The table lists work function and density of states near the Fermi level for 17 films that contain nickel. All values were calculated with PBEsol in SIESTA 5.4.2. Before these calculations, all structures had been relaxed with PBE.

| crystal | crystal structure | film | work function (eV) | DOS within 0.2 eV of the Fermi level (states/eV per atom) |
|---|---|---|---|---|
| Fe4Ni(010) | Fmmm | 6.0 Å | 4.606 | 0.969 |
| MnNi3(111) | Cu3Au type | 6.2 Å | 4.660 | 1.323 |
| Co2NiSi6(101) | I4/mmm | 7.4 Å | 4.856 | 0.460 |
| ZrNi(001) | Cmcm | 8.1 Å | 3.362 | 0.935 |
| ZnNiSn8(100) | C222 | 12.9 Å | 4.048 | 0.501 |
| Al5NiPt2Ru2(110) | P4mm | 4.4 Å | 4.733 | 0.833 |
| Fe3CoNi2(010) | C2/m | 3.6 Å | 4.453 | 1.393 |
| NiPd(11-20) | R-3m | 8.1 Å | 4.499 | 1.757 |
| Al4Ni3(001) | C2/m | 9.1 Å | 4.280 | 0.556 |
| LuNi2B2C(100) | I4/mmm | 3.5 Å | 4.305 | 0.552 |
| Al3NiPt(11-20) | P3m1 | 4.1 Å | 4.581 | 0.528 |
| NiPdGe2(010) | P2_1/m | 7.1 Å | 4.460 | 0.480 |
| NiMo(100) | P4/nmm | 11.0 Å | 3.800 | 0.974 |
| NiGe(010) | Pmmn | 5.0 Å | 4.245 | 0.423 |
| TaNiSi2(100) | Pmn2_1 | 8.2 Å | 4.375 | 0.428 |
| CoNi2Si6(100) | I4/mmm | 7.6 Å | 4.810 | 0.283 |
| Fe2CoNiB2(110) | Fmm2 | 7.2 Å | 4.318 | 0.814 |

The work function and the density of states near the Fermi level of these crystals vary independently, as far as the table shows.